### Minimum direct gap and interlayer binding energy of sheets that contain selenium

The table lists the minimum direct gap and interlayer binding energy of 8 sheets that contain selenium, calculated with PBE+D3(BJ) in VASP.

| crystal | form | minimum direct gap (eV) | binding energy of the two layers (J/m²) |
|---|---|---|---|
| SiSeS | parallel, Se over S | 1.093 | 0.24 |
| Al2TeSe | turned 180°, Se over Te | 1.733 | 0.18 |
| GaInSe2 | turned 180°, Se over a hollow | 1.061 | 0.30 |
| ZnSnSe2 | parallel, Se over Zn | 0.892 | 0.31 |
| Sb2TeSeS | parallel, Te over Se | 0.428 | 0.41 |
| Ga2SeS | turned 180°, Se over S | 1.909 | 0.20 |
| WTeSe | turned 180°, Te over Se | 0.911 | 0.39 |
| Bi2Te2Se | turned 180°, Te over Te | 0.872 | 0.23 |

The largest minimum direct gap is found for Ga2SeS and the smallest for Sb2TeSeS, with 1.909 eV and 0.428 eV. Where the minimum direct gap is larger, the interlayer binding energy is usually lower. One exception is GaInSe2. It has a larger minimum direct gap than Bi2Te2Se, 1.061 eV against 0.872 eV, but a higher interlayer binding energy, 0.30 J/m² against 0.23 J/m².